Films that contain titanium: work function and density of states near the Fermi level

The table lists the work function and density of states near the Fermi level of 7 films that contain titanium. All values were calculated with PW91 in Quantum ESPRESSO 7.5. The crystal structures were relaxed beforehand with PBEsol.

| crystal | crystal structure | film | work function (eV) | DOS within 0.2 eV of the Fermi level (states/eV per atom) |
|---|---|---|---|---|
| ZrTiSi2(010) | P2_1/m | 3.7 Å | 4.02 | 0.72 |
| TiVSi4(010) | Amm2 | 6.9 Å | 4.52 | 0.53 |
| Ti2SeS(11-20) | P-6m2 | 11.5 Å | 3.78 | 0.79 |
| Ti3Mo3P2N4(10-10) | – | 7 Å, P at the surface | 4.99 | 0.65 |
| TiMoN2(10-10) | – | 7 Å, N at the surface | 4.25 | 0.58 |
| HfTiSi2(010) | P2_1/m | 9.2 Å | 3.73 | 0.48 |
| Ti3Mo3As2N4(10-10) | – | 7 Å, As at the surface | 4.87 | 0.65 |

No clear trend links the density of states near the Fermi level to the work function here. Of all crystals listed, Ti2SeS(11-20) has the highest density of states near the Fermi level (0.79 states/eV per atom). HfTiSi2(010) has the lowest density of states near the Fermi level (0.48 states/eV per atom).